We calculated the mean nearest-neighbour distance, density and formation energy of 9 crystals that contain tungsten with LDA, using SIESTA. The table collects the results.

| crystal | structure | mean nearest-neighbour distance (Å) | density (g/cm³) | formation energy (eV/atom) |
|---|---|---|---|---|
| W2MoO9 | P4/mmm | 1.887 | 6.247 | -2.49 |
| ZnCdWMoO8 | P2 | 1.876 | 7.192 | -2.30 |
| Nb2WMoSe8 | Imm2 | 2.560 | 7.408 | -0.74 |
| NbW3SeS7 | P3m1 | 2.419 | 7.448 | -1.10 |
| WSnSe4 | P2/m | 2.562 | 7.481 | -0.28 |
| CuWSe4 | P2/m | 2.463 | 7.804 | -0.09 |
| Pt3WSe7S | P3m1 | 2.502 | 9.445 | -0.32 |
| WMo | P4/nmm | 2.707 | 15.173 | -0.01 |
| AgW2 | CdI2 type | 2.613 | 16.815 | 0.52 |

The formation energy ranges from -2.49 eV/atom for W2MoO9 up to 0.52 eV/atom for AgW2. Crystals with a higher formation energy mostly have a higher density too.

Compare Nb2WMoSe8 and NbW3SeS7. The formation energy of Nb2WMoSe8 is higher, -0.74 eV/atom against -1.10 eV/atom, but its density is lower: 7.408 g/cm³ against 7.448 g/cm³. Split the table: 4 crystals contain molybdenum. Their mean formation energy is -1.39 eV/atom, against -0.25 eV/atom for the rest.